**Elastic constant C11, Young's modulus and mean nearest-neighbour distance of crystals that contain magnesium**

For 15 crystals that contain magnesium I computed the elastic constant C11, Young's modulus and mean nearest-neighbour distance using SevenNet-l3i5 as implemented in SevenNet. The values are collected below.

| crystal | structure | C11 (GPa) | Young's modulus (GPa) | mean nearest-neighbour distance (Å) |
|---|---|---|---|---|
| MgFeB4 | P6/mmm | 403 | 202 | 1.932 |
| Mg2Hf3O8 | P6_3mc | 295 | 151 | 2.063 |
| Mg5Zn2O7 | I4/mmm | 280 | 222 | 2.133 |
| MgO | rock salt | 240 | 239 | 2.127 |
| MgRuN2 | R3m | 203 | 64 | 1.931 |
| NaMgF3 | cubic perovskite | 135 | 103 | 2.140 |
| Mg3ZnSe4 | Pm-3m | 107 | 86 | 2.739 |
| MgZn4Se5 | R3m | 83 | 50 | 2.492 |
| Mg3CuS4 | P-6m2 | 81 | 44 | 2.450 |
| Mg5ZnSe6 | R3 | 71 | 47 | 2.551 |
| Mg2Al5 | I4/mmm | 70 | 29 | 2.881 |
| MgZn2CdSe4 | P3m1 | 69 | 45 | 2.531 |
| Li4Mg2SnPb | R-3m | 58 | 30 | 2.894 |
| MgZn2CdTe4 | P3m1 | 58 | 39 | 2.734 |
| MgZn2HgTe4 | I-42m | 50 | 41 | 2.730 |

Where the Young's modulus is higher, the elastic constant C11 tends to be higher too, with some exceptions. MgZn2HgTe4 does not fit this: its Young's modulus is higher than that of Mg2Al5 (41 GPa against 29 GPa), yet its elastic constant C11 is lower (50 GPa against 70 GPa). Averaged over the 3 crystals that contain oxygen, the Young's modulus is 204 GPa. For the rest it is 65 GPa.

Whether all of these crystals can be made is not something these calculations show. Some of them have only been proposed on paper.